Listed below are Poisson's ratio and elastic constant C11 for 11 crystals of four elements. None of the values is measured, since all come from MACE-MPA-0 calculations in MACE.

| crystal | structure | Poisson's ratio | C11 (GPa) |
|---|---|---|---|
| Rb2TaNbO6 | Fm-3m | 0.23 | 345 |
| Ti3Al2Mo3C4 | P3m1 | 0.25 | 385 |
| MnAlFeCo | F-43m | 0.26 | 252 |
| KBa2Ta3O9 | P-3m1 | 0.28 | 274 |
| AlGaAg2O4 | P-3m1 | 0.32 | 241 |
| SrNbSeO2 | P4/mmm | 0.32 | 251 |
| Al2GaB3Sb6 | P3m1 | 0.32 | 91 |
| GaAgHg2Te4 | I-42m | 0.33 | 46 |
| CdSiTeC | P3m1 | 0.39 | 62 |
| BaAl2SnO6 | P4/mmm | 0.40 | 194 |
| AlInCu2Se4 | P-3m1 | 0.41 | 66 |

Where the elastic constant C11 is higher, the Poisson's ratio is usually lower. A counterexample is found in BaAl2SnO6 and GaAgHg2Te4. With 194 GPa against 46 GPa, BaAl2SnO6 has the higher elastic constant C11. With 0.40 against 0.33, its Poisson's ratio is still higher than that of GaAgHg2Te4.

The calculations do not establish that all of these crystals can be made. Several exist only as theoretical structures.